This section records the longitudinal speed of sound, minimum optical phonon frequency and mean nearest-neighbour distance calculated for 18 crystals of space group Amm2. All values came from GFN1-xTB calculations carried out in tblite 0.8.0.

```
crystal     longitudinal speed of sound (km/s)  min. optical phonon at Γ (cm⁻¹)  mean nearest-neighbour distance (Å)
AlGa3SbAs3                                 4.3                               22                                 2.50
Ga4SbAs2P                                  4.5                               26                                 2.48
Al8As5P3                                   5.8                               56                                 2.39
TaSi3Ge4                                   4.5                               26                                 2.44
AlGa3SbP3                                  5.3                               34                                 2.42
In3TlAs3P                                  3.6                               22                                 2.62
In8As5P3                                   3.9                               15                                 2.60
B4AsP3                                     9.7                              157                                 1.99
Ga4SbAsP2                                  4.8                               35                                 2.48
Al4SbP3                                    6.1                               28                                 2.39
Al4AsP3                                    6.6                               69                                 2.39
ZrSi3C4                                    8.5                              115                                 1.96
Ga4SbAs3                                   4.2                               28                                 2.52
TiSi3C4                                    9.7                              162                                 1.93
GeSnC14                                   11.6                              181                                 1.62
SiGe7                                      4.8                               48                                 2.49
Al2Ga2SbP3                                 5.5                               31                                 2.42
HfSi3C4                                    7.2                              105                                 1.95
```

The minimum optical phonon frequency and the longitudinal speed of sound generally rose together: a higher minimum optical phonon frequency mostly went with a higher longitudinal speed of sound. This tendency did not hold for SiGe7 and Al4SbP3. Although SiGe7 had the higher minimum optical phonon frequency (48 cm⁻¹ against 28 cm⁻¹), its longitudinal speed of sound of 4.8 km/s was lower than the 6.1 km/s of Al4SbP3. Averaged over the 4 crystals that contain carbon, the minimum optical phonon frequency was 141 cm⁻¹, and over the remaining ones 43 cm⁻¹. No crystal in the table exceeded GeSnC14 in minimum optical phonon frequency (181 cm⁻¹), and none fell below In8As5P3 (15 cm⁻¹).